For this part of the report we calculated the minimum direct gaps of 15 crystals of three elements using HSEsol in VASP, and the results are collected in the table. For the crystal structures we relied on a previous relaxation done with PBEsol. The mean atomic mass column is simply worked out from each formula.

```json
[
  {"crystal": "PbZrO3", "structure": "P4mm", "mean atomic mass (u)": 69.3, "minimum direct gap (eV)": 3.62},
  {"crystal": "Rb2Pd3S4", "structure": "Fmmm", "mean atomic mass (u)": 68.7, "minimum direct gap (eV)": 2.30},
  {"crystal": "ZnCdO2", "structure": "Pmc2_1", "mean atomic mass (u)": 52.4, "minimum direct gap (eV)": 1.46},
  {"crystal": "ZnPdP4", "structure": "Pc", "mean atomic mass (u)": 49.3, "minimum direct gap (eV)": 1.39},
  {"crystal": "WMoO6", "structure": "P4mm", "mean atomic mass (u)": 47.0, "minimum direct gap (eV)": 1.17},
  {"crystal": "AlBAs2", "structure": "P-4m2", "mean atomic mass (u)": 46.9, "minimum direct gap (eV)": 1.33},
  {"crystal": "TaVO5", "structure": "Pm", "mean atomic mass (u)": 44.6, "minimum direct gap (eV)": 2.47},
  {"crystal": "TiSnO3", "structure": "P4mm", "mean atomic mass (u)": 42.9, "minimum direct gap (eV)": 3.21},
  {"crystal": "CaSb2O6", "structure": "P-31m", "mean atomic mass (u)": 42.2, "minimum direct gap (eV)": 4.74},
  {"crystal": "Na3Cu5O4", "structure": "Cm", "mean atomic mass (u)": 37.6, "minimum direct gap (eV)": 2.25},
  {"crystal": "HfTi3O8", "structure": "Pm", "mean atomic mass (u)": 37.5, "minimum direct gap (eV)": 4.77},
  {"crystal": "HfTi3O8", "structure": "I-42m", "mean atomic mass (u)": 37.5, "minimum direct gap (eV)": 4.09},
  {"crystal": "Sc3AlN4", "structure": "P4/mmm", "mean atomic mass (u)": 27.2, "minimum direct gap (eV)": 1.02},
  {"crystal": "ScAlN2", "structure": "Pm", "mean atomic mass (u)": 25.0, "minimum direct gap (eV)": 1.80},
  {"crystal": "MnAl2O4", "structure": "spinel", "mean atomic mass (u)": 24.7, "minimum direct gap (eV)": 4.51}
]
```

Looking at the minimum direct gap, the two ends are HfTi3O8 (Pm) (4.77 eV) and Sc3AlN4 (1.02 eV). Comparing the minimum direct gap with the mean atomic mass does not show a clear pattern for these crystals. The 3 crystals that contain titanium have a mean minimum direct gap of 4.02 eV, compared with 2.34 eV for the others.